For 15 crystals of space group P-3m1 that contain oxygen, the following table gives the formation energy and density. These values come from calculations with MACE-MPA-0+D3(BJ), carried out in MACE 0.3.16. The mean atomic mass requires no calculation of the crystal at all, since it follows from the formula.

```
crystal     mean atomic mass (u)  formation energy (eV/atom)  density (g/cm³)
CaH2O2                        15                      -2.111              2.3
TiSi3O8                       22                      -2.941              1.9
SiGeO4                        27                      -2.283              2.4
LaScAl2O6                     33                      -3.331              4.7
Sr3MgNb2O9                    41                      -3.101              5.2
HfSiO4                        45                      -2.986              3.3
Y2O3                          45                      -3.745              5.5
Ba3ZrTi2O9                    50                      -3.363              6.1
LaIn2PO6                      50                      -1.809              5.7
LaIn2AsO6                     54                      -1.946              6.1
Ba3SrNb2O9                    55                      -3.053              5.7
LaIn2SbO6                     59                      -2.103              6.4
Ba3SrTa2O9                    67                      -3.210              7.1
LaIn2BiO6                     67                      -2.159              7.2
Lu2O3                         80                      -3.879             10.6
```

The two ends of the table in formation energy are LaIn2PO6, with -1.809 eV/atom, and Lu2O3, with -3.879 eV/atom, the former having the highest formation energy and the latter the lowest formation energy. For this set of crystals, the density and the formation energy vary largely independently of one another. If we separate out the 4 crystals that contain indium, their mean formation energy is -2.004 eV/atom, while the others average -3.091 eV/atom.